Calculated work function, mean nearest-neighbour distance and surface energy of films with (010) faces

In a series of VASP calculations with PBEsol, the work function, mean nearest-neighbour distance and surface energy were determined for 10 films with (010) faces, and the table summarizes the outcome.

```json
[
  {"crystal": "Pt2Mo(010)", "crystal structure": "Immm", "film": "7.9 Å", "work function (eV)": 4.994, "mean nearest-neighbour distance (Å)": 2.69, "surface energy (J/m²)": 3.12},
  {"crystal": "TaW(010)", "crystal structure": "Cmmm", "film": "13.7 Å", "work function (eV)": 4.873, "mean nearest-neighbour distance (Å)": 2.74, "surface energy (J/m²)": 3.01},
  {"crystal": "TaNb3As2P2(010)", "crystal structure": "Cm", "film": "8.4 Å", "work function (eV)": 4.574, "mean nearest-neighbour distance (Å)": 2.48, "surface energy (J/m²)": 2.76},
  {"crystal": "NiSb2(010)", "crystal structure": "Pnnm", "film": "12.6 Å", "work function (eV)": 4.544, "mean nearest-neighbour distance (Å)": 2.49, "surface energy (J/m²)": 0.98},
  {"crystal": "Hf2Al3Cu(010)", "crystal structure": "Cm", "film": "4.3 Å", "work function (eV)": 4.477, "mean nearest-neighbour distance (Å)": 2.67, "surface energy (J/m²)": 1.78},
  {"crystal": "VW2CN2(010)", "crystal structure": "Amm2", "film": "4.3 Å", "work function (eV)": 4.400, "mean nearest-neighbour distance (Å)": 2.04, "surface energy (J/m²)": 3.20},
  {"crystal": "Al7Co(010)", "crystal structure": "C2/m", "film": "4.3 Å", "work function (eV)": 4.323, "mean nearest-neighbour distance (Å)": 2.60, "surface energy (J/m²)": 1.35},
  {"crystal": "HfTi3N2(010)", "crystal structure": "Amm2", "film": "7.0 Å", "work function (eV)": 3.635, "mean nearest-neighbour distance (Å)": 2.05, "surface energy (J/m²)": 2.42},
  {"crystal": "Hf3C2N(010)", "crystal structure": "Immm", "film": "4.6 Å", "work function (eV)": 2.855, "mean nearest-neighbour distance (Å)": 2.20, "surface energy (J/m²)": 2.07},
  {"crystal": "Zr3Hf2N5(010)", "crystal structure": "Immm", "film": "4.5 Å", "work function (eV)": 2.795, "mean nearest-neighbour distance (Å)": 2.20, "surface energy (J/m²)": 1.68}
]
```

As a rule, though not without exceptions, the crystals with a larger work function are also those with a larger mean nearest-neighbour distance. One pair that departs from this trend is VW2CN2(010) and Hf3C2N(010). Although the work function of VW2CN2(010) is larger (4.400 eV compared with 2.855 eV), its mean nearest-neighbour distance of 2.04 Å is smaller than the 2.20 Å found for Hf3C2N(010). A second departure from this tendency appears for TaNb3As2P2(010) and Hf2Al3Cu(010): although TaNb3As2P2(010) has the larger work function (4.574 eV against 4.477 eV), its mean nearest-neighbour distance of 2.48 Å is smaller than the 2.67 Å found for Hf2Al3Cu(010). For VW2CN2(010) the work function is 4.400 eV and for Al7Co(010) it is 4.323 eV, so the two hardly differ, yet the mean nearest-neighbour distance amounts to 2.04 Å in the first case and 2.60 Å in the second.